Each of the 9 crystals that contain sulfur in the table was calculated with PBEsol in VASP, and the table gives the resulting Debye temperature, volume per atom, elastic constant C11 and entropy at 298 K.

```
crystal            elastic Debye temperature (K)  volume per atom (Å³)  C11 (GPa)  entropy at 298 K (J/(K·mol of atoms))
NiS (rock salt)                            434.2                12.608        311                                     32
Ni3S2 (R32)                                449.8                12.858        244                                     24
ZrSO (P2_13)                               442.6                15.271        211                                     21
ScS (rock salt)                            509.0                17.105        269                                     27
ZnCu2GeS4 (I-42m)                          358.2                18.201        115                                     30
MgGeS3 (R-3)                               393.5                18.790        136                                     26
ZnGa2S4 (I-4)                              339.3                20.362         71                                     29
Cd2HgTeS2 (P3m1)                           169.1                27.909         76                                     43
Pb3Te2S (P-3m1)                            195.6                30.630         85                                     51
```

The entropy at 298 K ranges from 21 J/(K·mol of atoms) for ZrSO to 51 J/(K·mol of atoms) for Pb3Te2S. As a rule, though not without exceptions, the entropy at 298 K is lower for crystals whose Debye temperature is higher.

The comparison of NiS with ZnGa2S4 runs against the tendency: the Debye temperature of NiS is higher (434.2 K against 339.3 K), whereas its entropy at 298 K is higher (32 J/(K·mol of atoms) against 29 J/(K·mol of atoms)). Here, too, the tendency does not hold. For ScS, the Debye temperature is higher than for ZrSO (509.0 K and 442.6 K), whereas the entropy at 298 K is higher (27 J/(K·mol of atoms) and 21 J/(K·mol of atoms)).